**Computed values of distance to the site's neighbours, substitution energy and change in volume per atom for phosphorus-doped crystals**

The table lists the distance to the site's neighbours, substitution energy and change in volume per atom of 16 phosphorus-doped crystals, as calculated with r2SCAN in VASP.

```
crystal,crystal structure,defect,mean distance to neighbours (Å),substitution energy (eV),change in volume (%)
MgZn3O4,Pm-3m,"P-doped, cell of 32 atoms",2.32,7.1,5.294
HgS,zinc blende,"P-doped, cell of 32 atoms",2.45,1.3,-0.372
Rh3Pb2S2,R-3m,"P-doped, cell of 28 atoms",2.28,0.5,-0.313
Ti2CN,I4_1/amd,"P-doped, cell of 32 atoms",2.30,3.8,3.769
Mg2ZnO3,I4/mmm,"P-doped, cell of 30 atoms",2.31,7.5,6.373
SiGe5C6,P31m,"P-doped, cell of 36 atoms",2.23,2.5,3.449
WMoO6,P4cc,"P-doped, cell of 32 atoms",2.31,5.8,5.503
In2SbAs,I-42d,"P-doped, cell of 32 atoms",2.59,0.1,-0.757
GaAs,wurtzite,"P-doped, cell of 36 atoms",2.38,-0.1,-0.951
Sn2Pb2SeS3,R3m,"P-doped, cell of 32 atoms",2.84,1.2,-1.826
SiGe3,P-6m2,"P-doped, cell of 32 atoms",2.39,0.4,-0.590
Cd3Se2S,P-3m1,"P-doped, cell of 24 atoms",2.72,2.2,0.046
TaGe2B,P3m1,"P-doped, cell of 36 atoms",2.02,-0.1,-0.500
Rh2As,antifluorite,"P-doped, cell of 24 atoms",2.40,-0.8,-1.177
KS,P-62m,"P-doped, cell of 36 atoms",2.11,2.0,0.779
MgCdS2,P4/mmm,"P-doped, cell of 32 atoms",2.65,2.9,0.170
```

Where the substitution energy is higher, the change in volume per atom is, as a rule, larger too. This tendency is not followed by P-doped Sn2Pb2SeS3 and P-doped TaGe2B. Although P-doped Sn2Pb2SeS3 has the higher substitution energy (1.2 eV against -0.1 eV), its change in volume per atom is smaller (-1.826 % against -0.500 %). For the 3 crystals that contain oxygen, the change in volume per atom averages 5.723 %, whereas the remaining crystals average 0.133 %.

Only neutral defects are considered, and the energies are stated for exchange of atoms with the pure elements.